## Calculated degree of spin polarisation near the Fermi level and density of states near the Fermi level of crystals of three elements

LDA calculations in VASP 6.6.1 give the degree of spin polarisation near the Fermi level and density of states near the Fermi level shown below for 14 crystals of three elements.

| crystal | structure | degree of spin polarisation (%) | DOS within 0.2 eV of the Fermi level (states/eV per atom) |
|---|---|---|---|
| VAlO3 | R3c | 100.00 | 0.69 |
| CoRuAs | P4/nmm | 5.63 | 1.39 |
| CoAg2Sn | Heusler | 57.37 | 1.03 |
| Mn2ZnTe3 | P-3m1 | 33.13 | 0.70 |
| ZrCr4N5 | I4/mmm | 26.95 | 0.84 |
| Co3Ni3Sb2 | P4mm | 10.74 | 0.86 |
| BiFeO3 | R3c | 67.74 | 0.71 |
| MnCrAl2 | Heusler | 47.25 | 0.72 |
| CoPt3O6 | Cmmm | 67.58 | 0.32 |
| CuSnO3 | R-3 | 95.46 | 0.54 |
| FePdB2 | Amm2 | 15.35 | 0.56 |
| ErNiSb | half-Heusler | 92.06 | 3.39 |
| Fe4Co3Pd | Im-3m | 75.10 | 1.21 |
| Cr4CN3 | Cmmm | 22.54 | 0.91 |

Of all entries, ErNiSb has the highest density of states near the Fermi level, at 3.39 states/eV per atom, and CoPt3O6 the lowest, at 0.32 states/eV per atom. Sorting by the degree of spin polarisation near the Fermi level gives no clear trend in the density of states near the Fermi level.